Table of density of states near the Fermi level, Fermi velocity and maximum atomic spin moment for crystals of space group Cmmm

We calculated the density of states near the Fermi level, Fermi velocity and maximum atomic spin moment of 10 crystals of space group Cmmm with PW91 in FLEUR. The table collects the results. Structural relaxation was carried out beforehand with PBEsol.

| crystal | DOS within 0.2 eV of the Fermi level (states/eV per atom) | mean Fermi velocity (×10⁵ m/s) | max. spin moment of an atom (μB) |
|---|---|---|---|
| MnAu3 | 0.43 | 5.87 | 3.91 |
| MnCu3 | 0.46 | 4.38 | 3.25 |
| MnAg3 | 0.47 | 5.34 | 3.82 |
| MnZn3 | 0.60 | 4.06 | 2.73 |
| NbFe | 0.81 | 4.92 | 1.73 |
| MnMo | 0.99 | 4.33 | 1.54 |
| Co2NiPt | 1.07 | 3.29 | 1.73 |
| Co2NiPd | 1.09 | 3.21 | 1.80 |
| NbMn | 1.10 | 3.94 | 0.74 |
| Co2NiCu | 1.12 | 2.69 | 1.66 |

- MnAu3 has the largest maximum atomic spin moment in the table (3.91 μB), and NbMn has the smallest maximum atomic spin moment (0.74 μB).
- The crystals with a higher density of states near the Fermi level mostly have a smaller maximum atomic spin moment.
- One exception is Co2NiPd, whose density of states near the Fermi level (1.09 states/eV per atom) is higher than that of MnMo (0.99 states/eV per atom) while its maximum atomic spin moment (1.80 μB) is larger than that of MnMo (1.54 μB).
- The maximum atomic spin moment grows at each step along MnCu3 3.25 μB, MnAg3 3.82 μB, MnAu3 3.91 μB, in which one element moves down its group.